**Point defects in crystals that contain selenium compared by defect formation energy and outward shift of the neighbours**

The table below lists the defect formation energy and outward shift of the neighbours of 9 point defects in crystals that contain selenium, calculated with MACE-MPA-0 in MACE.

```
crystal      crystal structure                                                                        defect  defect formation energy (eV)  mean outward shift of neighbours (Å)
Zn5HgSe6                    Pm                                    Se vacancy (site 2 of 6), cell of 23 atoms                           3.6                                 -0.25
Zn2TeSe                    R3m                                                  Se vacancy, cell of 27 atoms                           3.3                                  0.07
GaCuSe2                  I-42d                                           Cu-on-Se antisite, cell of 32 atoms                           2.6                                 -0.01
SnSe                 rock salt                                           Se-on-Sn antisite, cell of 32 atoms                           1.1                                 -0.03
Mg2Cd2Te3Se               Pmmm                                           Cd-on-Mg antisite, cell of 32 atoms                           1.1                                  0.05
Ge4SeS7                    R3m                                     S vacancy (site 2 of 3), cell of 23 atoms                           0.6                                  0.12
ZnCdSeS                   P3m1  Se-on-S antisite, −1.5% biaxial strain in the (0001) plane, cell of 36 atoms                           0.2                                  0.10
MgZnSeS                   P3m1                              Se-on-S antisite (site 3 of 3), cell of 48 atoms                           0.1                                  0.08
Cd5SeS4                    R3m                              Se-on-S antisite (site 2 of 4), cell of 30 atoms                           0.0                                  0.08
```

As a rule, the outward shift of the neighbours goes down as the defect formation energy goes up, though not in every case. The Se vacancy in Zn2TeSe and the Se-on-Sn antisite in SnSe go against this: the Se vacancy in Zn2TeSe has a defect formation energy of 3.3 eV and the Se-on-Sn antisite in SnSe one of 1.1 eV, but the outward shift of the neighbours is 0.07 Å for the Se vacancy in Zn2TeSe and -0.03 Å for the Se-on-Sn antisite in SnSe, so that of the Se vacancy in Zn2TeSe is larger. Likewise, the S vacancy in Ge4SeS7 does not follow the pattern relative to the Se-on-S antisite in Cd5SeS4. Its defect formation energy is higher (0.6 eV, compared with 0.0 eV for the Se-on-S antisite in Cd5SeS4), and yet its outward shift of the neighbours of 0.12 Å is larger than the value of 0.08 Å for the Se-on-S antisite in Cd5SeS4. For the 4 crystals that contain sulfur, the mean defect formation energy is 0.2 eV, while the other crystals average 2.3 eV.

Defect energies are given for neutral defects, with atoms exchanged with the pure elements.